Table: band gaps for crystals of space group C2/m

Runs with LDA in FLEUR give the band gaps of 9 crystals of space group C2/m shown below. Structure relaxation precedes these calculations and uses PBE+D3(BJ). The formula alone fixes the mean atomic mass, so no calculation enters that column.

| crystal | mean atomic mass (u) | band gap (eV) |
|---|---|---|
| Bi4Te4SeS | 146 | 0.00 |
| Sb2Te3 | 125 | 0.00 |
| TaPtSe2S2 | 100 | 0.00 |
| InSbSe3 | 95 | 0.00 |
| Hf3Se2S4 | 91 | 0.45 |
| CuAsBr4 | 76 | 0.20 |
| ZrHf3S8 | 74 | 0.62 |
| HfSn2S6 | 68 | 0.33 |
| Zr3Se2S4 | 62 | 0.35 |

Across the table, band gaps and mean atomic masses mostly move in opposite directions. Exceptions exist, among them Hf3Se2S4 and HfSn2S6. The band gap of Hf3Se2S4 is larger (0.45 eV versus 0.33 eV), while its mean atomic mass is higher (91 u versus 68 u).